### Table of density of states near the Fermi level, work function, surface energy and mean nearest-neighbour distance for films with (110) faces that contain copper

In the table, 9 films with (110) faces that contain copper are given with their density of states near the Fermi level, work function, surface energy and mean nearest-neighbour distance, which were obtained from r2SCAN calculations in the unnamed plane-wave code.

| crystal | crystal structure | film | DOS within 0.2 eV of the Fermi level (states/eV per atom) | work function (eV) | surface energy (J/m²) | mean nearest-neighbour distance (Å) |
|---|---|---|---|---|---|---|
| LaInCu2(110) | Heusler | 7.2 Å | 0.6 | 3.2 | 1.0 | 2.76 |
| CuSn4(110) | Ccce | 5.6 Å | 0.4 | 4.4 | 0.3 | 2.68 |
| ScHfCu2(110) | P4/mmm | 9.0 Å | 0.8 | 3.9 | 1.6 | 2.63 |
| Al2CuIr(110) | Cmme | 6.5 Å | 0.5 | 4.8 | 1.8 | 2.51 |
| Al2Cu(110) | antifluorite | 16.4 Å | 0.3 | 4.6 | 1.4 | 2.47 |
| TiAlCu2(110) | P4mm | 4.1 Å | 0.7 | 4.3 | 1.6 | 2.47 |
| AlNiCu2(110) | F-43m | 8.1 Å | 0.4 | 4.8 | 1.8 | 2.43 |
| CuSe(110) | zinc blende | 7.6 Å | 0.8 | 5.7 | 0.5 | 2.29 |
| SrCu2N2(110) | P2/m | 7.5 Å | 0.6 | 3.4 | 0.3 | 1.99 |

The 4 crystals that contain aluminium have a mean density of states near the Fermi level of 0.5 states/eV per atom, the others one of 0.6 states/eV per atom. When the work function and the density of states near the Fermi level are compared across the table, no consistent relation is found.